For 12 crystals that contain sulfur, the table gives minimum direct gaps. The values come from mBJ calculations that I run in VASP 6.6.1. For the structures, I rely on relaxations done with r2SCAN before the present calculations. I include the mean atomic mass for comparison, but it comes straight from the formula, not from the calculations.

```json
[
  {"crystal": "GeSb2Te2S2", "structure": "Cm", "minimum direct gap (eV)": 0.25, "mean atomic mass (u)": 90.78},
  {"crystal": "Hg5Se2S3", "structure": "Cm", "minimum direct gap (eV)": 0.34, "mean atomic mass (u)": 125.71},
  {"crystal": "ZnAu2GeS4", "structure": "I-42m", "minimum direct gap (eV)": 0.60, "mean atomic mass (u)": 82.52},
  {"crystal": "Cu2HgSiS4", "structure": "Pmn2_1", "minimum direct gap (eV)": 0.93, "mean atomic mass (u)": 60.50},
  {"crystal": "PbS", "structure": "rock salt", "minimum direct gap (eV)": 1.19, "mean atomic mass (u)": 119.63},
  {"crystal": "AgSbS2", "structure": "R-3m", "minimum direct gap (eV)": 1.41, "mean atomic mass (u)": 73.44},
  {"crystal": "BePbS2", "structure": "P3m1", "minimum direct gap (eV)": 1.61, "mean atomic mass (u)": 70.08},
  {"crystal": "Ag2S", "structure": "Cmcm", "minimum direct gap (eV)": 1.94, "mean atomic mass (u)": 82.60},
  {"crystal": "CdCS3", "structure": "R-3c", "minimum direct gap (eV)": 2.18, "mean atomic mass (u)": 44.12},
  {"crystal": "Zn2CdSeS2", "structure": "I-4m2", "minimum direct gap (eV)": 2.78, "mean atomic mass (u)": 64.38},
  {"crystal": "Zn7SeS6", "structure": "Imm2", "minimum direct gap (eV)": 3.34, "mean atomic mass (u)": 52.07},
  {"crystal": "ZnH2SO5", "structure": "P-1", "minimum direct gap (eV)": 7.22, "mean atomic mass (u)": 19.94}
]
```

The minimum direct gap ranges from 0.25 eV for GeSb2Te2S2 up to 7.22 eV for ZnH2SO5. On the whole, the mean atomic mass falls as the minimum direct gap rises: where the minimum direct gap is larger, the mean atomic mass tends to be lower. Ag2S and Cu2HgSiS4 go against this: Ag2S has the larger minimum direct gap (1.94 eV against 0.93 eV), yet its mean atomic mass is higher, 82.60 u against 60.50 u. Another exception comes from PbS and ZnAu2GeS4. The minimum direct gap of PbS is larger, at 1.19 eV compared with 0.60 eV for ZnAu2GeS4, but PbS still shows a mean atomic mass of 119.63 u, which is higher than the 82.52 u of ZnAu2GeS4.